# Crystals of four elements: calculated bulk modulus, density and shear modulus

This table gives bulk modulus, density and shear modulus for 7 crystals of four elements. The values are not measured. They were calculated with LDA, using VASP.

| crystal | structure | bulk modulus (GPa) | density (g/cm³) | shear modulus (GPa) |
|---|---|---|---|---|
| NbW2CN2 | P-6m2 | 401.96 | 13.589 | 259 |
| FeCoNiPt | P4mm | 254.54 | 13.149 | 118 |
| SiGeSnN4 | P2_1/m | 186.32 | 5.108 | 61 |
| Li3AlGa2O6 | C2/m | 149.62 | 4.725 | 97 |
| Al2InBSb4 | Pm | 60.74 | 5.174 | 32 |
| BaCaLi2H6 | Fm-3m | 50.18 | 3.150 | 52 |
| CsKMgSe2 | P-4m2 | 28.40 | 3.668 | 10 |

Of all crystals in the table, NbW2CN2 has the highest density and BaCaLi2H6 the lowest. When the crystals are compared by density, those with a higher density mostly also have a higher bulk modulus. Al2InBSb4 and SiGeSnN4 do not follow this tendency. Al2InBSb4 has the higher density (5.174 g/cm³ against 5.108 g/cm³), but its bulk modulus is lower (60.74 GPa against 186.32 GPa).

Calculations of this kind do not show whether all of these crystals can be made. Some of them exist only on paper.